Crystals of space group Pmm2 and their maximum atomic spin moment and formation energy

We calculated maximum atomic spin moment and formation energy for 14 crystals of space group Pmm2 with PBE, using CP2K 2026.2, and put the results in the table below. The mean atomic mass is fixed by the formula alone and isn't an output of the calculations.

| crystal | max. spin moment of an atom (μB) | formation energy (eV/atom) | mean atomic mass (u) |
|---|---|---|---|
| TaNbCoRu5 | 0.00 | -0.154 | 104.77 |
| CoNiSi2 | 0.40 | -0.403 | 43.45 |
| Ti3Al3Ru2 | 0.41 | -0.479 | 53.34 |
| CoPtSiGe | 0.57 | -0.245 | 88.68 |
| VWO5 | 0.65 | -2.213 | 44.97 |
| ZrVN2 | 0.71 | -1.109 | 42.55 |
| KTiSO | 1.11 | -1.669 | 33.76 |
| KTiSeO | 1.16 | -1.573 | 45.48 |
| ZrHf2VO8 | 1.22 | -3.125 | 52.26 |
| ZrRuPb2O6 | 1.44 | -1.640 | 70.27 |
| Fe3Cu5 | 2.83 | 0.103 | 60.66 |
| MnPC | 3.41 | 0.500 | 32.64 |
| TaFePb2O6 | 3.96 | -1.775 | 74.72 |
| Mn4TeSe3 | 4.51 | -0.516 | 73.03 |

The range of maximum atomic spin moment runs from 0.00 μB for TaNbCoRu5 up to 4.51 μB for Mn4TeSe3. There's no obvious trend connecting formation energy with maximum atomic spin moment in these data. Of the crystals listed, 3 contain cobalt. Their maximum atomic spin moment averages 0.32 μB, against 1.95 μB for the remaining ones.